## Calculated shear modulus and elastic constant C12 of crystals that contain zinc

The shear modulus and elastic constant C12 in this table were calculated for 7 crystals that contain zinc with PBEsol+D3(BJ). The calculations were run in GPAW 26.7.0.

```
crystal,structure,shear modulus (GPa),C12 (GPa)
ZnO,zinc blende,37.4,139.73
ZnCd3Te4,P-43m,16.0,42.79
MgZnSe2,P-6m2,16.5,74.31
ZnO,rock salt,76.9,155.40
ZnTe,zinc blende,24.9,45.60
ZnSe,zinc blende,28.9,59.07
ZnS,zinc blende,34.5,70.76
```

At 76.9 GPa, the shear modulus of ZnO (rock salt) is the highest listed here. The lowest value, 16.0 GPa, is that of ZnCd3Te4. As a rule, though with some exceptions, the crystals with the higher shear moduli also have the higher elastic constants C12. ZnSe goes against this trend. Its shear modulus is higher than that of MgZnSe2, 28.9 GPa against 16.5 GPa. Yet its elastic constant C12 is lower, 59.07 GPa against 74.31 GPa. For ZnO (zinc blende) 37.4 GPa, ZnS 34.5 GPa, ZnSe 28.9 GPa, ZnTe 24.9 GPa, where a single element moves down its group, the shear modulus falls from each crystal to the next.